### Point defects in crystals that contain silicon: distance to the site's neighbours and maximum gap near the Fermi level

VASP was used to calculate the distance to the site's neighbours and maximum gap near the Fermi level of 12 point defects in crystals that contain silicon with r2SCAN, and the results were entered in the table.

```
crystal	crystal structure	defect	mean distance to neighbours (Å)	max. gap near the Fermi level (eV)
SiO2	P4_2/mnm	Li-doped, cell of 24 atoms	1.91	6.0
Si3N4	P6_3/m	O-doped, cell of 28 atoms	1.81	4.2
Zn2SiO4	I-42d	In-doped, cell of 28 atoms	2.04	2.7
ZnCdSiGeO6	R3	Cu-doped, cell of 40 atoms	2.21	2.2
SiGe4SnN8	Pm	6.25% S	2.32	1.9
SiC	P6_3mc	Bi-doped, cell of 32 atoms	2.17	1.6
Si4SnC5	P3m1	In-doped, cell of 40 atoms	2.13	1.1
Si11Ge	Pmm2	As-doped, cell of 24 atoms	2.43	0.6
Si	C2/m	C-doped, cell of 32 atoms	1.99	0.5
Mg2Si	antifluorite	Ag-doped, cell of 48 atoms	2.77	0.5
Si4Sn	C2/m	25% Bi	2.70	0.3
NiSi3P4	I-42m	In-doped, cell of 32 atoms	2.47	0.3
```

The crystals with the larger distance to the site's neighbours generally had the smaller maximum gap near the Fermi level. An exception was SiGe4SnN8 with 6.25% S: its distance to the site's neighbours of 2.32 Å was larger than the 1.99 Å of C-doped Si, yet its maximum gap near the Fermi level, 1.9 eV, was larger than that of C-doped Si, 0.5 eV. Ag-doped Mg2Si showed the largest distance to the site's neighbours in the table (2.77 Å), while the smallest distance to the site's neighbours, 1.81 Å, was found for O-doped Si3N4.